### Crystals of space group I-42d: calculated elastic constant C13 and bulk modulus

This table gives the elastic constant C13 and bulk modulus of 13 crystals of space group I-42d. Every value was computed with PBEsol using VASP 6.6.1.

| crystal | C13 (GPa) | bulk modulus (GPa) |
|---|---|---|
| InAlSb2 | 37.1 | 48.28 |
| SrSiAs2 | 31.2 | 49.09 |
| GaAgTe2 | 41.5 | 49.16 |
| ZnSnAs2 | 46.7 | 61.15 |
| Cu2TeS | 77.7 | 79.82 |
| GaCuS2 | 72.2 | 87.59 |
| AlAgO2 | 111.2 | 127.23 |
| CuSbN2 | 127.8 | 143.34 |
| CO2 | 121.8 | 146.50 |
| AgAsN2 | 125.5 | 146.92 |
| ZnGeN2 | 146.1 | 181.84 |
| GaAlN2 | 152.3 | 194.49 |
| InBN2 | 184.7 | 228.61 |

Among all entries, InBN2 shows the highest bulk modulus (228.61 GPa) and InAlSb2 the lowest (48.28 GPa). Sorting by elastic constant C13 shows a tendency: the higher the elastic constant C13, the higher the bulk modulus, with some departures. For InAlSb2 (elastic constant C13 37.1 GPa, bulk modulus 48.28 GPa) and SrSiAs2 (elastic constant C13 31.2 GPa, bulk modulus 49.09 GPa), the tendency fails: the higher elastic constant C13 belongs to InAlSb2, yet its bulk modulus is lower. Of the entries, 5 contain nitrogen. Their mean bulk modulus is 179.04 GPa, against 81.10 GPa for the remainder.